The minimum direct gaps of 10 crystals that contain antimony were computed at the G0W0@PBE level with VASP. The table below gives the results. The calculations used structures relaxed beforehand with PBE. The mean atomic masses were derived from the formulas alone.

```
crystal,minimum direct gap (eV),mean atomic mass (u)
Li3SbS4 (P-43m),4.940,33.9
Al3SbP2 (Imm2),1.459,44.1
B2SbAs (P-4m2),1.383,54.6
AlGa2SbP2 (I-4m2),1.125,58.4
TaSbO4 (Cmmm),1.526,61.1
TiCoSb (half-Heusler),1.961,76.2
Al2InSb3 (P3m1),1.073,89.0
NbRuSb (half-Heusler),1.729,105.2
Tl3SbS3 (R3m),2.228,118.7
TaRuSb (half-Heusler),1.912,134.6
```

Across the table, the minimum direct gap ranged from 1.073 eV for Al2InSb3 to 4.940 eV for Li3SbS4. The mean atomic mass and the minimum direct gap showed no evident connection across these crystals. The mean minimum direct gap was 1.219 eV for the 3 crystals that contain aluminium and 2.240 eV for all other entries.